### Crystals that contain gallium: maximum zone-centre phonon frequency without LO shift, mean nearest-neighbour distance and minimum optical phonon frequency

For 6 crystals that contain gallium, maximum zone-centre phonon frequency without LO shift, mean nearest-neighbour distance and minimum optical phonon frequency were calculated with PBE using SIESTA. The results are listed below.

| crystal | max. phonon at Γ, no LO shift (cm⁻¹) | mean nearest-neighbour distance (Å) | min. optical phonon at Γ (cm⁻¹) |
|---|---|---|---|
| NbGa3 (I4/mmm) | 233 | 2.714 | 81.6 |
| Ga3InSb2As2 (Amm2) | 222 | 2.612 | 36.9 |
| AlGaSbP (Pmm2) | 384 | 2.504 | 78.5 |
| ScGaN2 (R-3m) | 616 | 2.195 | 130.4 |
| Cr3GaN (Pm-3m) | 661 | 2.071 | 87.6 |
| AlGaPN (R3m) | 648 | 2.060 | 115.8 |

- Values of mean nearest-neighbour distance range from 2.060 Å for AlGaPN to 2.714 Å for NbGa3.
- Mean nearest-neighbour distance generally runs against maximum zone-centre phonon frequency without LO shift: crystals whose maximum zone-centre phonon frequency without LO shift is higher mostly have a smaller mean nearest-neighbour distance.
- An exception: NbGa3 has a maximum zone-centre phonon frequency without LO shift of 233 cm⁻¹ against 222 cm⁻¹ for Ga3InSb2As2, so the higher value, but a mean nearest-neighbour distance of 2.714 Å against 2.612 Å, which is larger.